### Computed ionisation energy, electron affinity and minimum direct gap for films with (11-20) faces

The 7 films with (11-20) faces in the table below were treated with PBE in CP2K, and their calculated ionisation energy, electron affinity and minimum direct gap are listed. The structures were not relaxed in this step but had already been optimised with LDA.

```
crystal,crystal structure,film,ionisation energy (eV),electron affinity (eV),minimum direct gap (eV)
Mg2SeS(11-20),R3m,14.2 Å,6.4,3.5,2.90
ScGaN2(11-20),R-3m,7.7 Å,3.9,3.1,0.86
InAgAsI(11-20),R3m,8.6 Å,5.3,3.9,1.36
LiGaO2(11-20),R-3m,4.3 Å,5.4,3.3,2.19
Zn5Se2S3(11-20),R3m,7.6 Å,5.9,3.4,2.47
RbScO2(11-20),R-3m,4.8 Å,3.3,1.3,1.99
CdHgTeS(11-20),P3m1,6.5 Å,5.5,4.0,1.46
```

Mg2SeS(11-20) shows the largest minimum direct gap (2.90 eV) and ScGaN2(11-20) the smallest (0.86 eV). Crystals with a larger minimum direct gap generally have a higher ionisation energy as well. This tendency is not without exceptions. RbScO2(11-20) has a larger minimum direct gap than InAgAsI(11-20) (1.99 eV against 1.36 eV), yet its ionisation energy is lower (3.3 eV against 5.3 eV). The 3 crystals that contain sulfur have a mean minimum direct gap of 2.28 eV, compared with 1.60 eV for the remainder.